Worked example: lattice parameter a and longitudinal speed of sound for crystals of space group Pm-3n

Below are 9 crystals of space group Pm-3n. Their lattice parameter a and longitudinal speed of sound were computed at the PET-OMat-S level with UPET.

| crystal | a (Å) | longitudinal speed of sound (km/s) |
|---|---|---|
| V3Cu | 4.7033 | 6.137 |
| Mn3Ga | 4.5304 | 6.131 |
| CoMo3 | 4.8762 | 6.103 |
| Nb3Co | 5.0914 | 5.865 |
| Nb3Si | 5.1272 | 5.757 |
| Nb3Ge | 5.1715 | 5.383 |
| PtMo3 | 5.0035 | 5.215 |
| Nb3Al | 5.2129 | 5.054 |
| NbGe3 | 5.1649 | 4.690 |

Of all the crystals, V3Cu has the highest longitudinal speed of sound, with 6.137 km/s. At the other end stands NbGe3, with 4.690 km/s. There is a general trend between the lattice parameter a and the longitudinal speed of sound. It is not strict, but a larger lattice parameter a mostly means a lower longitudinal speed of sound. An exception to the trend: Nb3Si has a larger lattice parameter a than PtMo3 (5.1272 Å against 5.0035 Å), but a higher longitudinal speed of sound (5.757 km/s against 5.215 km/s). We now average the longitudinal speed of sound over two groups. For the 5 crystals that contain niobium, the mean is 5.350 km/s. For all others it is 5.896 km/s.